This table holds calculated values of formation energy, net spin moment per atom and degree of spin polarisation near the Fermi level for 11 crystals that contain platinum. The calculations used rev-vdW-DF2 and were run in VASP.

| crystal | structure | formation energy (eV/atom) | net moment per atom (μB) | degree of spin polarisation (%) |
|---|---|---|---|---|
| HfVPtSe6 | P3m1 | -0.77 | 0.13 | 67.1 |
| VPtS4 | P-3m1 | -0.70 | 0.18 | 68.4 |
| VPtSe2S2 | P-3m1 | -0.60 | 0.20 | 72.2 |
| VPtSe2S2 | P3m1 | -0.59 | 0.19 | 71.4 |
| VPtTe2S2 | P2/m | -0.47 | 0.25 | 43.1 |
| CrPtSe4 | P-3m1 | -0.40 | 0.40 | 57.3 |
| PtReSnS6 | P3m1 | -0.39 | 0.09 | 71.0 |
| CrPtSe4 | P2/m | -0.38 | 0.42 | 32.7 |
| MnPtGe | P4_2/mmc | -0.14 | 1.34 | 12.5 |
| Fe3Ni3Pt2 | P4mm | -0.12 | 1.38 | 46.0 |
| Co3Ni3Pt2 | P4mm | -0.06 | 0.99 | 58.2 |

Crystals with a higher formation energy mostly have a larger net spin moment per atom as well. An exception appears between PtReSnS6 (formation energy -0.39 eV/atom, net spin moment per atom 0.09 μB) and VPtSe2S2 (P-3m1) (formation energy -0.60 eV/atom, net spin moment per atom 0.20 μB). The formation energy is higher for PtReSnS6, but its net spin moment per atom is smaller. At the top of the formation energy range stands Co3Ni3Pt2 with -0.06 eV/atom. At the bottom stands HfVPtSe6 with -0.77 eV/atom.